# Computed electron affinity and band gap of sheets that contain selenium

The electron affinity and band gap of 10 sheets that contain selenium were calculated with r2SCAN in GPAW 26.7.0 and are gathered in the table that follows. Structural relaxation was done separately, with PBEsol, prior to the calculations reported here.

```
crystal,electron affinity (eV),band gap (eV)
Sn2SeS,3.15,1.236
Hf2TiSe6,5.23,0.284
InSe,3.55,2.115
MgBi2Se4,4.18,1.119
MgIn2Se4,4.31,1.257
Hf2TeSeS2,4.84,0.501
Bi2Se3,4.94,1.211
TaReSe4,4.10,1.316
Zr2SeS3,5.30,1.053
SnSe2,5.19,1.088
```

Sorting the table by band gap shows the electron affinity changing in the opposite direction in most cases, if not in all. Compare TaReSe4 with Sn2SeS. The former has the larger band gap, 1.316 eV against 1.236 eV, but its electron affinity is larger, 4.10 eV against 3.15 eV. At 2.115 eV, the band gap of InSe is the largest listed, whereas that of Hf2TiSe6, at 0.284 eV, is the smallest. The crystals Sn2SeS and MgIn2Se4 have nearly the same band gap, 1.236 eV and 1.257 eV, but their electron affinity differs clearly, at 3.15 eV and 4.31 eV.